Calculated volume per atom, density of states near the Fermi level and density of crystals that contain vanadium

Below are 15 crystals that contain vanadium with their volume per atom, density of states near the Fermi level and density. The values come from calculations with PBEsol, run in Quantum ESPRESSO. The mean atomic mass is not a calculated result. It follows from the formula.

```
crystal,volume per atom (Å³),DOS within 0.2 eV of the Fermi level (states/eV per atom),mean atomic mass (u),density (g/cm³)
VBO3 (R-3c),8.783,0.4,21.9,4.150
TiVN2 (R-3m),8.849,0.5,31.7,5.949
VFeO4 (Cmmm),9.085,0.7,28.5,5.202
VMoC2 (R-3m),9.464,0.5,42.7,7.497
Ta2Nb2VN5 (P-6m2),10.226,0.1,66.9,10.859
Ta3VC4 (Cmmm),10.462,0.4,80.2,12.734
VWSi2C4 (P3m1),11.047,0.3,42.4,6.370
VNi2Si (Heusler),11.210,0.8,49.1,7.273
VGaNi2 (Heusler),11.703,0.9,59.5,8.444
V6FeNi (Pm-3),12.140,0.8,52.5,7.184
SrCaVO4 (I4mm),12.255,0.3,34.7,4.697
VZn2Al (P4/mmm),13.507,0.3,52.2,6.414
Ti2V2Si3Ge (Pmm2),13.717,0.6,44.3,5.364
HfV3 (Cmmm),14.989,1.5,82.8,9.176
Zr2TiVSi4 (Pmm2),15.830,0.5,49.2,5.161
```

No clear link between volume per atom and density of states near the Fermi level appears in these data. The table can be split by whether the crystals contain nickel. The 3 that do have a mean density of states near the Fermi level of 0.8 states/eV per atom. The others have a mean of 0.5 states/eV per atom.